## Crystals of space group C222, calculated lattice parameter b, density and lattice parameter c

Calculations with SCAN+rVV10 in VASP 6.6.1 gave the lattice parameter b, density and lattice parameter c shown here. The set covers 7 crystals of space group C222. The mean atomic mass is not a calculated result. It follows from the formula.

```
crystal	b (Å)	density (g/cm³)	c (Å)	mean atomic mass (u)
Sr2TiTaNi2As4	12.9230	6.8	5.5757	82.11
TiSn3O8	10.1843	5.6	5.5458	44.33
Ti3SnO8	9.9064	4.5	5.3934	32.53
TiTa3Si8	8.5861	8.0	4.7573	67.95
Ti3TaSi8	8.5080	5.4	4.7881	45.77
Ti2TaSi6	8.1670	5.9	6.5383	49.47
Ti2WSi6	8.1065	6.1	6.4654	49.79
```

In most cases, where the mean atomic mass is higher, the density is higher. The trend fails for Sr2TiTaNi2As4 against TiTa3Si8. Mean atomic mass: 82.11 u and 67.95 u. Density: 6.8 g/cm³ and 8.0 g/cm³. The density of Sr2TiTaNi2As4 is lower despite the higher mean atomic mass. Sr2TiTaNi2As4 is less dense than TiTa3Si8, although its atoms are heavier. The reason is volume. The volume per atom of Sr2TiTaNi2As4 is 20.1 Å³. For TiTa3Si8 it is 14.2 Å³. Density is mass over volume per atom. Of all entries, TiTa3Si8 shows the highest density, 8.0 g/cm³. At the other end is Ti3SnO8, with 4.5 g/cm³. Among the 4 crystals that contain tantalum, the mean density is 6.5 g/cm³. Among the others it is 5.4 g/cm³.